Calculated mean nearest-neighbour distance and work function of films with (100) faces

The table below lists the mean nearest-neighbour distance and work function of 10 films with (100) faces, as calculated with PBE in GPAW.

| crystal | crystal structure | film | mean nearest-neighbour distance (Å) | work function (eV) |
|---|---|---|---|---|
| Ir2B3(100) | C2/m | 15.7 Å | 1.9789 | 5.3 |
| WSi2(100) | I4/mmm | 6.5 Å | 2.5554 | 4.9 |
| NbSiAs(100) | P4/nmm | 5.3 Å | 2.5911 | 4.5 |
| NbP(100) | I4_1md | 5.0 Å | 2.4590 | 4.5 |
| TiAl4(100) | C2/m | 10.8 Å | 2.7275 | 4.4 |
| Ta2Ga3(100) | P4/m | 9.6 Å | 2.7237 | 4.2 |
| Li5Al9In6(100) | – | 10 Å, In at the surface | 2.8214 | 4.1 |
| TiTaSi2(100) | Immm | 8.9 Å | 2.5686 | 4.0 |
| Na2Au3(100) | Immm | 7.1 Å | 2.8394 | 4.0 |
| LaAu2Si2(100) | I4/mmm | 8.8 Å | 2.6360 | 4.0 |

A larger work function is generally accompanied by a smaller mean nearest-neighbour distance in this table. One exception is TiAl4(100). Its work function of 4.4 eV exceeds the 4.0 eV of TiTaSi2(100), while its mean nearest-neighbour distance, at 2.7275 Å, is larger than that of TiTaSi2(100), at 2.5686 Å.